# Computed lattice parameter c and formation energy of crystals of space group Cmcm that contain palladium

Here we have 7 crystals of space group Cmcm that contain palladium, and the table gives their lattice parameter c and formation energy as we calculate them with PBEsol in VASP 6.6.1.

<table>
<tr><th>crystal</th><th>c (Å)</th><th>formation energy (eV/atom)</th></tr>
<tr><td>LaPd</td><td>4.58</td><td>-0.771</td></tr>
<tr><td>SrPd</td><td>4.46</td><td>-0.536</td></tr>
<tr><td>BaPd</td><td>4.59</td><td>-0.511</td></tr>
<tr><td>K2PdAs2</td><td>5.96</td><td>-0.490</td></tr>
<tr><td>AuPd2</td><td>3.94</td><td>-0.057</td></tr>
<tr><td>FePd6Pt</td><td>5.45</td><td>-0.054</td></tr>
<tr><td>Fe2CoPd</td><td>4.04</td><td>0.065</td></tr>
</table>

Formation energy goes up and down with no clear relation to lattice parameter c in these crystals. Of all these crystals, AuPd2 shows the smallest lattice parameter c at 3.94 Å, while K2PdAs2 reaches 5.96 Å, the largest lattice parameter c here.